### Results for crystals of three elements: net spin moment per atom and Fermi velocity

I ran LDA calculations in SIESTA for 14 crystals of three elements, and the table gives their net spin moment per atom and Fermi velocity. Before these calculations, I relaxed the crystal structures with PBE. Unlike the other columns, the mean atomic mass follows from the formula alone and needs no calculation.

| crystal | structure | net moment per atom (μB) | mean atomic mass (u) | mean Fermi velocity (×10⁵ m/s) |
|---|---|---|---|---|
| AlCoCu2 | R3m | 0.233 | 53.3 | 3.0 |
| Al2CoCu | P4/mmm | 0.000 | 44.1 | 4.3 |
| FeCo2Ge | Heusler | 1.334 | 61.6 | 2.3 |
| HfCoSi | half-Heusler | 0.164 | 88.5 | 1.6 |
| Fe2CoNi | P4/mmm | 1.966 | 57.3 | 2.3 |
| MnNiAs | half-Heusler | 1.333 | 62.9 | 6.3 |
| FeCoNi | P3m1 | 1.560 | 57.8 | 2.4 |
| MnZnTe2 | P-3m1 | 1.164 | 93.9 | 3.7 |
| MnZn2Cu | P4/mmm | 0.665 | 62.3 | 5.1 |
| Ni2PdPt | P4mm | 0.485 | 104.7 | 2.4 |
| Fe2PdRh | P4/mmm | 1.657 | 80.3 | 3.0 |
| MnFe2Au | Pmm2 | 2.179 | 90.9 | 2.6 |
| NiCuRh | I4mm | 0.383 | 75.0 | 2.5 |
| Fe2CoNi | Cm | 1.831 | 57.3 | 2.4 |

In this set, MnFe2Au has the largest net spin moment per atom and Al2CoCu the smallest net spin moment per atom, with values of 2.179 μB and 0.000 μB. In this table, the net spin moment per atom and the Fermi velocity show no clear relation. I split the table into the 6 crystals that contain iron and the others. The mean net spin moment per atom is 1.754 μB in the first group and 0.553 μB in the second. The net spin moment per atom hardly differs between FeCo2Ge (1.334 μB) and MnNiAs (1.333 μB), while the Fermi velocity does: 2.3 ×10⁵ m/s against 6.3 ×10⁵ m/s.